Below are 12 crystals of space group Immm with their formation energy, density and volume per atom. The values come from calculations with r2SCAN, run in VASP 6.6.1. The mean atomic mass is not a calculated result. It follows from the formula.

```
crystal   mean atomic mass (u)  formation energy (eV/atom)  density (g/cm³)  volume per atom (Å³)
SrLa3Bi2                 153.7                     -0.8196            7.222                35.345
BiSbTe3                  142.7                     -0.0137            7.153                33.130
HgPb2Se3                 142.0                     -0.4650            8.544                27.595
BiSbSe3                  113.5                     -0.0631            6.815                27.661
MgPb2S3                   89.1                     -0.9436            6.237                23.733
Y2TaAs3O                  85.6                     -1.4917            6.686                21.272
BiSbS3                    85.4                     -0.0307            5.582                25.400
TiW3Si8                   68.7                     -0.3262            8.427                13.531
Sr3Cd2O5                  56.8                     -2.1696            5.818                16.203
Mg3Hg2O5                  55.4                     -1.8468            7.837                11.741
SrS2                      50.6                     -1.5814            3.136                26.780
ScTi2N3                   30.5                     -2.0406            5.015                10.083
```

At -0.0137 eV/atom, the formation energy of BiSbTe3 is the highest here. The formation energy of Sr3Cd2O5, -2.1696 eV/atom, is the lowest. Most pairs of crystals follow one pattern. The one with the higher formation energy also has the higher mean atomic mass. One exception is BiSbS3 against SrLa3Bi2. BiSbS3 has the higher formation energy (-0.0307 eV/atom against -0.8196 eV/atom), but its mean atomic mass is lower: 85.4 u against 153.7 u. The series BiSbS3 -0.0307 eV/atom, BiSbSe3 -0.0631 eV/atom, BiSbTe3 -0.0137 eV/atom changes one element down a group. The formation energy neither rises nor falls all the way.